This table lists the change in volume per atom and distance to the site's neighbours of 8 point defects in crystals that contain carbon, calculated with PET-MAD-S 1.6+D3(BJ) in UPET.

```
crystal     crystal structure                      defect  change in volume (%)  mean distance to neighbours (Å)
HfTiSi2C4                P3m1  In-doped, cell of 32 atoms                 2.739                            2.187
SiC                  wurtzite   O-doped, cell of 36 atoms                 0.052                            1.988
SiPbC2                   P3m1                    16.7% Ga                 1.725                            2.061
RbCOF3                 P2_1/c  Cs-doped, cell of 48 atoms                 2.252                            3.262
C                     diamond  Si-doped, cell of 54 atoms                 3.242                            1.717
Si5Ge3C2                   C2  Bi-doped, cell of 30 atoms                 2.607                            2.314
Si5Ge2SnC4                 R3  As-doped, cell of 24 atoms                −0.206                            2.339
ScAl3C3              P6_3/mmc  Sn-doped, cell of 56 atoms                 1.195                            2.156
```

Within the present data, the change in volume per atom gives little indication of the distance to the site's neighbours. Values of the distance to the site's neighbours lie between 1.717 Å, for Si-doped C, and 3.262 Å, for Cs-doped RbCOF3.